Band gaps of crystals of space group R-3

For 8 crystals of space group R-3, band gaps were calculated with HSE06, using VASP. The table gives the results. Before these calculations, all structures had been relaxed with PBEsol. The mean atomic mass is not a calculated result. It follows from the formula.

```
crystal    mean atomic mass (u)  band gap (eV)
Pd3PtAs8                     93          0.000
Ag6TeO6                      67          1.188
ZnSnBr6                      83          1.792
InAgGe2O6                    46          2.829
GaInO3                       47          3.384
ScAlBi2O6                    59          3.855
CdTiO3                       42          4.682
Li8TiO6                      13          5.101
```

- Li8TiO6 has the largest band gap in the table, 5.101 eV. Pd3PtAs8 has the smallest, 0.000 eV.
- Sorting by band gap brings out an inverse trend. A larger band gap generally means a lower mean atomic mass.
- ScAlBi2O6 and InAgGe2O6 go against this. ScAlBi2O6 has the larger band gap (3.855 eV against 2.829 eV), yet its mean atomic mass is higher: 59 u against 46 u.